# Results for crystals that contain tantalum: mean nearest-neighbour distance, c-axis product of resistivity and mean free path and density of states near the Fermi level

Listed here are the mean nearest-neighbour distance, c-axis product of resistivity and mean free path and density of states near the Fermi level of 19 crystals that contain tantalum, as obtained from PBEsol calculations run in the unnamed plane-wave code.

```
crystal    structure  mean nearest-neighbour distance (Å)  c-axis product of resistivity and mean free path (×10⁻¹⁶ Ω m²)  DOS within 0.2 eV of the Fermi level (states/eV per atom)
TaAs         WC type                                2.603                                                            46.7                                                        0.1
Ta3VC2          P3m1                                2.130                                                            32.1                                                        0.3
TiTaVC2          R3m                                2.096                                                            20.4                                                        0.4
HfTaN2         P-3m1                                2.235                                                            18.9                                                        0.4
Ta3C2          P-3m1                                2.165                                                            16.3                                                        0.5
HfTaNb2C2       P3m1                                2.195                                                            16.3                                                        0.7
ZrTaC2         P-4m2                                2.102                                                            14.7                                                        0.4
TaAu3         P4/mmm                                2.857                                                            13.5                                                        0.5
TaAl3Cu2        P4mm                                2.623                                                            12.5                                                        0.5
TiTaCN           R3m                                2.149                                                            12.5                                                        0.3
Ta2Al3Co        R-3m                                2.582                                                            11.8                                                        0.8
Ta2B       CdI2 type                                2.237                                                            11.8                                                        0.7
TaWSi           P3m1                                2.555                                                             8.9                                                        0.6
TaW2       CdI2 type                                2.753                                                             8.5                                                        0.4
Ta2Ni         I4/mcm                                2.543                                                             8.4                                                        1.0
TaSiC2         P-6m2                                2.013                                                             8.4                                                        0.4
TiTaC           P3m1                                2.135                                                             8.0                                                        1.0
TaWC2           P3m1                                2.022                                                             6.4                                                        0.6
TaNb3         P4/mmm                                2.833                                                             4.2                                                        1.5
```

The c-axis product of resistivity and mean free path ranges from 4.2 ×10⁻¹⁶ Ω m² for TaNb3 to 46.7 ×10⁻¹⁶ Ω m² for TaAs. Crystals with a higher density of states near the Fermi level mostly have a smaller c-axis product of resistivity and mean free path. The tendency does not hold for HfTaNb2C2 and TaW2. With 0.7 states/eV per atom against 0.4 states/eV per atom, HfTaNb2C2 has the higher density of states near the Fermi level, but with 16.3 ×10⁻¹⁶ Ω m² against 8.5 ×10⁻¹⁶ Ω m², its c-axis product of resistivity and mean free path is larger.